# Computed Fermi velocity, net spin moment per atom and density of states near the Fermi level across crystals of space group R-3m

We ran PBE calculations in FLEUR for 8 crystals of space group R-3m, and the table shows the resulting Fermi velocity, net spin moment per atom and density of states near the Fermi level.

\begin{tabular}{lrrr}
\hline
crystal & mean Fermi velocity (×10⁵ m/s) & net moment per atom (μB) & DOS within 0.2 eV of the Fermi level (states/eV per atom) \\
\hline
FeCo & 2.88 & 2.1 & 1.09 \\
FePt & 4.29 & 1.6 & 0.81 \\
FeAg & 3.83 & 1.4 & 0.91 \\
Fe3Co & 2.58 & 1.3 & 1.51 \\
NaVSe2 & 0.87 & 0.5 & 1.11 \\
CoAg3 & 4.44 & 0.4 & 0.70 \\
AlCo & 3.37 & 0.4 & 0.89 \\
CoMo & 4.13 & 0.3 & 1.24 \\
\hline
\end{tabular}

- Looking at density of states near the Fermi level and Fermi velocity side by side, most crystals with a higher density of states near the Fermi level show a lower Fermi velocity.
- The trend does not hold for CoMo and FeCo. CoMo has a higher density of states near the Fermi level than FeCo (1.24 states/eV per atom and 1.09 states/eV per atom). Its Fermi velocity of 4.13 ×10⁵ m/s is still higher than the 2.88 ×10⁵ m/s of FeCo.
- The highest density of states near the Fermi level in this set belongs to Fe3Co (1.51 states/eV per atom). The lowest belongs to CoAg3 (0.70 states/eV per atom).
- Although FeCo and NaVSe2 match closely in density of states near the Fermi level, at 1.09 states/eV per atom and 1.11 states/eV per atom, they differ clearly in Fermi velocity, at 2.88 ×10⁵ m/s and 0.87 ×10⁵ m/s.